**Computed maximum zone-centre phonon frequency without LO shift and elastic constant C12 in a set of crystals that contain phosphorus**

The following values of maximum zone-centre phonon frequency without LO shift and elastic constant C12 were obtained by calculation for 15 crystals that contain phosphorus. All calculations used PET-OMAD-S as implemented in UPET.

| crystal | structure | max. phonon at Γ, no LO shift (cm⁻¹) | C12 (GPa) |
|---|---|---|---|
| PdPtSbP | P3m1 | 212 | 107 |
| Cd6As3P | R-3m | 231 | 50 |
| InCdPS | R3m | 312 | 42 |
| HfAlTlP2 | P-4m2 | 315 | 40 |
| Ga2BiP | I-42d | 339 | 39 |
| MgGeP2 | I-42d | 374 | 53 |
| Al2Ga4Sb3P3 | P3m1 | 412 | 43 |
| Mg2VGaP4 | I-4 | 421 | 60 |
| Sr6BiPN2 | Fm-3m | 429 | 9 |
| Al2SbP2N | I-4m2 | 523 | 50 |
| AlBP2 | P3m1 | 680 | 50 |
| Al2Ga4P3N3 | P3m1 | 684 | 72 |
| TaWPC | P3m1 | 710 | 230 |
| BPO4 | I-4 | 1090 | −39 |
| B7PN6 | I-4m2 | 1189 | 32 |

A plot of the elastic constant C12 against the maximum zone-centre phonon frequency without LO shift for these crystals would show no clear trend. Of all entries, TaWPC has the highest elastic constant C12 (230 GPa) and BPO4 the lowest (−39 GPa). For the 3 entries that contain boron, the mean elastic constant C12 comes to 14 GPa. The rest of the table averages 66 GPa.